**Calculated minimum direct gaps of crystals that contain oxygen**

This table holds calculated minimum direct gaps for 14 crystals that contain oxygen. I ran the calculations in the unnamed plane-wave code at the r2SCAN level. The structures used here were relaxed beforehand with PBEsol. No calculation was needed for the mean atomic mass, since the formula fixes it.

```
crystal	structure	minimum direct gap (eV)	mean atomic mass (u)
YScO3	R-3c	4.059	36.37
HfSiSnO6	P2	4.064	46.81
YTaO4	C2/c	4.741	55.64
Mg5CdO6	Cm	2.922	27.49
In4Te3O3	Cm	0.545	89.01
ScInO3	R3c	3.501	41.55
MgZn4Cd3O8	Cm	0.925	46.94
SnO2	Pbca	1.942	50.24
ZrSn2Pb3O9	Cm	3.553	72.95
HfSiO4	Pmn2_1	3.537	45.10
MgIn2O4	spinel	2.587	45.42
ScNbO4	P2_1	3.153	33.64
AlBiO3	R3c	3.469	56.79
Mg2Zn3O5	R3m	1.772	32.47
```

I see no clear relation between the minimum direct gap and the mean atomic mass in this table. No crystal here has a minimum direct gap above that of YTaO4 (4.741 eV) or below that of In4Te3O3 (0.545 eV).

Separating out the 4 crystals that contain magnesium gives a mean minimum direct gap of 2.051 eV for them and 3.256 eV for the rest. The crystals ZrSn2Pb3O9 and HfSiO4 have nearly the same minimum direct gap (3.553 eV and 3.537 eV), but their mean atomic mass differs clearly: 72.95 u against 45.10 u.